# Product of resistivity and mean free path, mean nearest-neighbour distance and Drude plasma energy computed for a set of crystals with the fluorite structure

For 10 crystals with the fluorite structure, the product of resistivity and mean free path, mean nearest-neighbour distance and Drude plasma energy were calculated with PBEsol using VASP, and the results are given below.

```
crystal	resistivity × mean free path (×10⁻¹⁶ Ω m²)	mean nearest-neighbour distance (Å)	Drude plasma energy (eV)
ScBr2	13.69	2.89	2.480
ScCl2	12.01	2.71	2.531
ScI2	16.07	3.13	2.541
ZrCl2	11.70	2.69	2.684
TiH2	10.70	1.89	2.943
LuI2	17.03	3.17	3.858
ScH2	12.39	2.05	4.790
TiSi2	7.67	2.54	5.249
CoW2	5.66	2.47	6.789
AuGe2	7.99	2.68	7.717
```

LuI2 had the largest mean nearest-neighbour distance in the table (3.17 Å), and TiH2 had the smallest mean nearest-neighbour distance (1.89 Å). Crystals with a larger product of resistivity and mean free path mostly had a larger mean nearest-neighbour distance as well. One exception was ScH2: its product of resistivity and mean free path was larger than that of AuGe2 (12.39 ×10⁻¹⁶ Ω m² against 7.99 ×10⁻¹⁶ Ω m²), yet its mean nearest-neighbour distance was smaller (2.05 Å against 2.68 Å).